This table lists the minimum direct gap and mean nearest-neighbour distance of 9 crystals that contain strontium, which I calculated with LDA+U in SIESTA. Note on the mean atomic mass: it is derived from the formula, not from the calculations.

```
crystal     structure  mean atomic mass (u)  minimum direct gap (eV)  mean nearest-neighbour distance (Å)
Sr2ZrTiO6        I4/m                  41.0                      3.1                                 2.09
SrTi2SnO6      P4/mmm                  39.8                      1.9                                 2.10
BaSr2Ti3O9     P4/mmm                  40.0                      2.5                                 2.11
BaSrTi2O6      P4/mmm                  41.7                      2.3                                 2.11
Sr2ZrTiO6      P4/mmm                  41.0                      2.4                                 2.12
Sr3TiO5        I4/mcm                  43.4                      2.8                                 2.12
SrTiSnPbO6       Pmmm                  55.7                      2.6                                 2.13
BaSrTiSnO6       Pmmm                  48.8                      3.1                                 2.14
Sr2HfSnO6        I4/m                  56.8                      4.2                                 2.15
```

- In this table Sr2HfSnO6 reaches the largest minimum direct gap, 4.2 eV, while SrTi2SnO6 has the smallest minimum direct gap, 1.9 eV.
- I see a tendency for crystals with a higher mean atomic mass to have a larger minimum direct gap too, with some exceptions.
- Against this tendency, the minimum direct gap of SrTiSnPbO6 (2.6 eV) is smaller than that of Sr2ZrTiO6 (I4/m) (3.1 eV), although SrTiSnPbO6 has a higher mean atomic mass (55.7 u against 41.0 u).